Calculations with LAK in VASP provide the ionisation energy, electron affinity and band gap of the 12 films with (0001) faces compiled below. Geometries were taken from a prior relaxation with PBEsol.

| crystal | crystal structure | film | ionisation energy (eV) | electron affinity (eV) | band gap (eV) |
|---|---|---|---|---|---|
| Al2O3(0001) | R-3c | 6.5 Å | 7.6 | 1.6 | 5.9 |
| GeO2(0001) | P3_121 | 9.5 Å | 8.7 | 4.4 | 4.3 |
| Si2SO3(0001) | – | 7 Å, S at the surface | 7.6 | 4.1 | 3.5 |
| C(0001) | P6_3/mmc | 6.2 Å, H-capped | 3.7 | 0.6 | 3.0 |
| Gd2SO2(0001) | – | 12 Å, S at the surface | 7.8 | 5.2 | 2.6 |
| Mg3P2(0001) | P-3m1 | 13.0 Å | 4.0 | 1.7 | 2.4 |
| Si3N4(0001) | P6_3/m | 4.4 Å | 6.0 | 4.3 | 1.7 |
| Gd2SeO2(0001) | – | 12 Å, Se at the surface | 6.7 | 5.3 | 1.4 |
| Ge3N4(0001) | P6_3/m | 7.7 Å | 6.2 | 4.9 | 1.3 |
| Ba3GaN3(0001) | P6_3/m | 5.7 Å | 2.8 | 1.9 | 0.9 |
| Ge4Cl(0001) | – | 13 Å, H-capped, Cl at the surface | 6.1 | 5.4 | 0.8 |
| Na3Bi(0001) | P6_3/mmc | 19.3 Å | 2.8 | 2.7 | 0.2 |

For the 5 crystals that contain oxygen, the ionisation energy averages 7.7 eV. The other crystals average 4.5 eV. In most cases, the ionisation energy is higher where the band gap is larger. Comparing C(0001) with Gd2SeO2(0001) gives a counterexample. The band gap of C(0001) (3.0 eV) exceeds that of Gd2SeO2(0001) (1.4 eV), while the ionisation energy of C(0001) (3.7 eV) is lower than that of Gd2SeO2(0001) (6.7 eV).